**Films with (11-20) faces: band gap and electron affinity**

The table below lists the band gap and electron affinity of 10 films with (11-20) faces. All values were calculated with r2SCAN in GPAW. A different method, PBEsol, had been used to relax the crystal structures before these calculations were made.

```
crystal          crystal structure                    film  band gap (eV)  electron affinity (eV)
Na3YCl6(11-20)                 R-3                   7.0 Å            5.3                   2.097
SiGeSn2(11-20)                 R3m         4.3 Å, H-capped            2.0                   3.045
Al3As2P(11-20)                P3m1                   4.0 Å            2.3                   3.681
AlGaSbP(11-20)                P3m1                   8.2 Å            1.5                   3.816
GaIn2As3(11-20)               P3m1                   8.4 Å            1.3                   3.871
Ga3SbAs2(11-20)               P3m1                   8.2 Å            1.1                   3.946
AlGa2As3(11-20)                  –  8 Å, As at the surface            1.4                   4.053
AlGaPN(11-20)                 P3m1                   7.0 Å            1.5                   4.079
Si2Ge5C(11-20)                P3m1                   9.4 Å            0.4                   4.528
Al2AsP(11-20)                  R3m                   9.9 Å            1.2                   4.615
```

Of all crystals in the table, Al2AsP(11-20) has the largest electron affinity, 4.615 eV, while Na3YCl6(11-20) has the smallest electron affinity, 2.097 eV. In general, the band gap tends to be smaller where the electron affinity is larger. This is a tendency, not a strict rule. Not all crystals follow the trend, as AlGaPN(11-20) and GaIn2As3(11-20) show. The electron affinity is larger for AlGaPN(11-20) (4.079 eV versus 3.871 eV), but the band gap of AlGaPN(11-20), 1.5 eV, is larger than that of GaIn2As3(11-20), 1.3 eV.